# Calculated band gaps of crystals of space group Cmc2_1

Calculations with LAK in VASP 6.6.1 give the band gaps for the 10 crystals of space group Cmc2_1 in the table below. Before these calculations, the structures were relaxed with a different method, PBE. The mean atomic mass is not a result of the calculations. It follows directly from the formula of each crystal.

| crystal | mean atomic mass (u) | band gap (eV) |
|---|---|---|
| LiSi2N3 | 17.5 | 6.2 |
| Si2N2O | 20.0 | 5.5 |
| Ti2N2O | 27.9 | 2.5 |
| MnS | 43.5 | 2.7 |
| La2Ti2O7 | 44.1 | 3.5 |
| AlIn2N3 | 49.8 | 1.6 |
| LaTaN2F2 | 64.3 | 2.9 |
| Cd3Se2S | 87.9 | 1.4 |
| HfSiTe4 | 119.5 | 0.8 |
| PdBi | 157.7 | 0.0 |

- Of all the crystals in the table, LiSi2N3 has the largest band gap, 6.2 eV, and PdBi the smallest, 0.0 eV.
- The band gap and the mean atomic mass tend to move in opposite directions: crystals with a larger band gap usually have a lower mean atomic mass.
- La2Ti2O7 and Ti2N2O go against this. Although La2Ti2O7 has the larger band gap of the two (3.5 eV and 2.5 eV), its mean atomic mass of 44.1 u is higher than the 27.9 u of Ti2N2O.
- Of the crystals in the table, 3 contain silicon. Their mean band gap is 4.2 eV, while that of the others is 2.1 eV.